For 8 sheets that contain tin, the band gap and ionisation energy were calculated with r2SCAN+rVV10, using the unnamed code. The results are collected in the following table.

| crystal | form | band gap (eV) | ionisation energy (eV) |
|---|---|---|---|
| SnS | single layer | 1.89 | 4.95 |
| GeSnBi4Te8 | 2 layers | 0.81 | 5.07 |
| GeSnI2Br2 | 2 layers | 1.88 | 5.99 |
| SnTe | 3 layers | 0.64 | 4.31 |
| TiSnS4 | 2 layers | 0.27 | 6.75 |
| ZrSnS4 | 2 layers | 0.56 | 6.94 |
| SnS2 | 2 layers | 1.90 | 7.09 |
| Hf3SnSe2S6 | single layer | 0.31 | 6.57 |

In this table, knowing the band gap of a crystal said little about its ionisation energy. The values of the ionisation energy spanned the range between SnTe, with 4.31 eV, and SnS2, with 7.09 eV.